**Crystals that contain antimony: calculated density, maximum zone-centre phonon frequency without LO shift, mean nearest-neighbour distance and minimum optical phonon frequency**

The table below lists the density, maximum zone-centre phonon frequency without LO shift, mean nearest-neighbour distance and minimum optical phonon frequency of 7 crystals that contain antimony, all calculated with r2SCAN in the unnamed code.

```
crystal,density (g/cm³),"max. phonon at Γ, no LO shift (cm⁻¹)",mean nearest-neighbour distance (Å),min. optical phonon at Γ (cm⁻¹)
AlGaInSb3 (Cm),5.15,309,2.6876,50.0
AlIn2Sb3 (Imm2),5.20,302,2.7276,44.5
GaIn5Sb6 (P3m1),5.56,200,2.7932,23.4
GaIn6Sb7 (R3),5.58,198,2.7735,47.2
ZnSnSb2 (I-42d),5.63,200,2.6926,49.2
Cs2BiSbO4 (C2),5.65,614,2.2662,45.5
Na2BiSbO4 (C2),5.92,600,2.1081,67.6
```

The minimum optical phonon frequency and the mean nearest-neighbour distance mostly ran in opposite directions: crystals with a higher minimum optical phonon frequency generally showed a smaller mean nearest-neighbour distance. Against this tendency, ZnSnSb2 had a higher minimum optical phonon frequency than Cs2BiSbO4 (49.2 cm⁻¹ against 45.5 cm⁻¹) but a mean nearest-neighbour distance that was larger (2.6926 Å against 2.2662 Å).

The 4 crystals that contain indium had a mean minimum optical phonon frequency of 41.3 cm⁻¹, against 54.1 cm⁻¹ for the remaining crystals. The minimum optical phonon frequency ranged from 23.4 cm⁻¹ for GaIn5Sb6 to 67.6 cm⁻¹ for Na2BiSbO4, so these two crystals had the lowest and the highest minimum optical phonon frequency in the set. It should be kept in mind that calculations of this kind do not establish that every crystal here can be made. Some are known only on paper.